The following table gives the layer spacing, mean nearest-neighbour distance and interlayer binding energy of 10 sheets that contain tellurium. The values are results of rev-vdW-DF2 calculations carried out in VASP 6.6.1.

| crystal | form | layer spacing (Å) | mean nearest-neighbour distance (Å) | binding energy of the two layers (J/m²) |
|---|---|---|---|---|
| PtTe | parallel, Te over Pt | 7.209 | 2.62 | 0.4737 |
| WTeSe | turned 180°, Te over W | 6.802 | 2.62 | 0.3774 |
| MoTe2 | turned 180°, Te over Te | 7.772 | 2.73 | 0.2266 |
| Sc2GeTe2Se2 | parallel, Se over Ge | 14.034 | 2.72 | 0.2874 |
| GeSb2Te4 | parallel, Te over Te | 15.032 | 2.98 | 0.1970 |
| Bi2Te2Se | parallel, Te over Se | 11.155 | 3.03 | 0.1802 |
| VTe2 | turned 180°, Te over a hollow | 6.695 | 2.70 | 0.3795 |
| Ti2PTe2 | parallel, Te over Te | 10.246 | 2.59 | 0.2559 |
| CdSiTe2Se | turned 180°, Te over Si | 10.326 | 2.78 | 0.3308 |
| HgPbTe2 | parallel, Te over Te | 9.304 | 2.91 | 0.1616 |

- The interlayer binding energy and the mean nearest-neighbour distance broadly run against each other: crystals whose interlayer binding energy is higher mostly have a smaller mean nearest-neighbour distance.
- An exception is VTe2: its interlayer binding energy is higher than that of Ti2PTe2 (0.3795 J/m² against 0.2559 J/m²), yet its mean nearest-neighbour distance is larger (2.70 Å against 2.59 Å).
- Of the crystals in the table, Bi2Te2Se has the largest mean nearest-neighbour distance, at 3.03 Å, and Ti2PTe2 the smallest, at 2.59 Å.